Calculations with PBE in VASP 6.6.1 provide the mean nearest-neighbour distance and work function of 16 sheets that contain tantalum, which are given in the table below.

```json
[
  {"crystal": "TaWO4", "mean nearest-neighbour distance (Å)": 2.06, "work function (eV)": 7.14},
  {"crystal": "TaNbW2S8", "mean nearest-neighbour distance (Å)": 2.43, "work function (eV)": 5.85},
  {"crystal": "TaNb2VS8", "mean nearest-neighbour distance (Å)": 2.44, "work function (eV)": 5.43},
  {"crystal": "TaWS4", "mean nearest-neighbour distance (Å)": 2.44, "work function (eV)": 5.80},
  {"crystal": "Ta4MoS10", "mean nearest-neighbour distance (Å)": 2.46, "work function (eV)": 5.86},
  {"crystal": "ZrHfTaS6", "mean nearest-neighbour distance (Å)": 2.51, "work function (eV)": 5.21},
  {"crystal": "TaNbSe2S2", "mean nearest-neighbour distance (Å)": 2.51, "work function (eV)": 5.72},
  {"crystal": "TaInPCl", "mean nearest-neighbour distance (Å)": 2.53, "work function (eV)": 4.19},
  {"crystal": "TaSnSe3S", "mean nearest-neighbour distance (Å)": 2.56, "work function (eV)": 5.27},
  {"crystal": "Ta2Nb2Te4SeS3", "mean nearest-neighbour distance (Å)": 2.58, "work function (eV)": 5.07},
  {"crystal": "TaWSe4", "mean nearest-neighbour distance (Å)": 2.58, "work function (eV)": 5.38},
  {"crystal": "ZrTaMoSe6", "mean nearest-neighbour distance (Å)": 2.61, "work function (eV)": 4.99},
  {"crystal": "ZrHfTa2Se8", "mean nearest-neighbour distance (Å)": 2.63, "work function (eV)": 4.85},
  {"crystal": "ZrHfTaSe6", "mean nearest-neighbour distance (Å)": 2.64, "work function (eV)": 4.99},
  {"crystal": "TaBiTe2Se2", "mean nearest-neighbour distance (Å)": 2.70, "work function (eV)": 5.19},
  {"crystal": "Ta2NbSnTe4Se4", "mean nearest-neighbour distance (Å)": 2.70, "work function (eV)": 4.85}
]
```

The work function is largest for TaWO4, at 7.14 eV, and smallest for TaInPCl, at 4.19 eV. A tendency can be seen in the table: a larger mean nearest-neighbour distance mostly comes with a smaller work function. Not every pair follows this pattern. For TaBiTe2Se2 the mean nearest-neighbour distance is 2.70 Å and for TaInPCl it is 2.53 Å, so TaBiTe2Se2 has the larger mean nearest-neighbour distance, yet the work function of TaBiTe2Se2, 5.19 eV, is larger than the 4.19 eV of TaInPCl. Of the crystals in the table, 4 contain tungsten. Their mean work function is 6.04 eV, and that of the others 5.13 eV.